### Crystals of space group Cmc2_1 that contain phosphorus compared by lattice parameter c and mean nearest-neighbour distance

For 14 crystals of space group Cmc2_1 that contain phosphorus the table gives lattice parameter c and mean nearest-neighbour distance. The numbers were calculated with MACE-MPA-0, run in MACE 0.3.16. The mean atomic mass column comes from the formula alone, not from the calculations.

| crystal | c (Å) | mean nearest-neighbour distance (Å) | mean atomic mass (u) |
|---|---|---|---|
| B3PN2 | 4.5966 | 1.69 | 15.2 |
| MoAsP | 5.1819 | 2.34 | 67.3 |
| WP2 | 5.0423 | 2.27 | 81.9 |
| Al3As2P | 6.5682 | 2.41 | 43.6 |
| BaCa2P2 | 7.0326 | 2.94 | 55.9 |
| AlB2P3 | 5.5956 | 2.04 | 23.6 |
| MoP2 | 5.0449 | 2.25 | 52.6 |
| Si2P2O | 5.9572 | 1.89 | 26.8 |
| Al2InP3 | 6.5434 | 2.42 | 43.6 |
| MoSbP | 5.3601 | 2.48 | 82.9 |
| Al3Sb2P | 6.8675 | 2.48 | 59.2 |
| AlGa2P3 | 6.3891 | 2.38 | 43.2 |
| Mg2PN3 | 4.7685 | 1.79 | 20.3 |
| Al2GaP3 | 6.3799 | 2.38 | 36.1 |

Crystals with a larger mean nearest-neighbour distance tend to have a larger lattice parameter c as well, though not in every case. The trend fails for MoSbP and AlGa2P3. MoSbP leads in mean nearest-neighbour distance, 2.48 Å to 2.38 Å, and yet its lattice parameter c of 5.3601 Å is smaller than the 6.3891 Å of AlGa2P3.